## Computed lattice parameter a and density for a set of crystals of space group R3 that contain sulfur

This table contains 11 crystals of space group R3 that contain sulfur. Their lattice parameter a and density were not taken from experiment but calculated with rev-vdW-DF2 in VASP 6.6.1. The mean atomic mass is not a calculated result but follows directly from the chemical formula.

| crystal | a (Å) | mean atomic mass (u) | density (g/cm³) |
|---|---|---|---|
| VS6N2 | 5.4845 | 30 | 3.071 |
| VP2S6 | 5.9065 | 34 | 2.720 |
| Mn2P2Se3S3 | 6.1757 | 50 | 3.925 |
| Ni2P2Se3S3 | 5.9696 | 51 | 4.362 |
| Co2P2Se3S3 | 5.9950 | 51 | 4.521 |
| VSb2S6 | 6.2188 | 54 | 3.932 |
| TiTaSnS6 | 6.2088 | 60 | 4.718 |
| SnBiPS6 | 6.3020 | 61 | 4.645 |
| Ni2Sb2Se3S3 | 6.2321 | 69 | 5.260 |
| Ni2Bi2Se3S3 | 6.3400 | 87 | 6.523 |
| Hf3Se5S | 6.4310 | 107 | 7.276 |

For most crystals in the table, a higher mean atomic mass is accompanied by a larger lattice parameter a. Against this tendency, the lattice parameter a of Ni2P2Se3S3 (5.9696 Å) is smaller than that of Mn2P2Se3S3 (6.1757 Å), even though the mean atomic mass of Ni2P2Se3S3 (51 u) is higher than that of Mn2P2Se3S3 (50 u). The largest lattice parameter a in the table is found for Hf3Se5S (6.4310 Å), the smallest for VS6N2 (5.4845 Å). A mean lattice parameter a of 5.8699 Å is obtained for the 3 crystals that contain vanadium, compared with 6.2068 Å for the others.

Calculations like these leave open whether all of the crystals can be made, and some of them exist only on paper.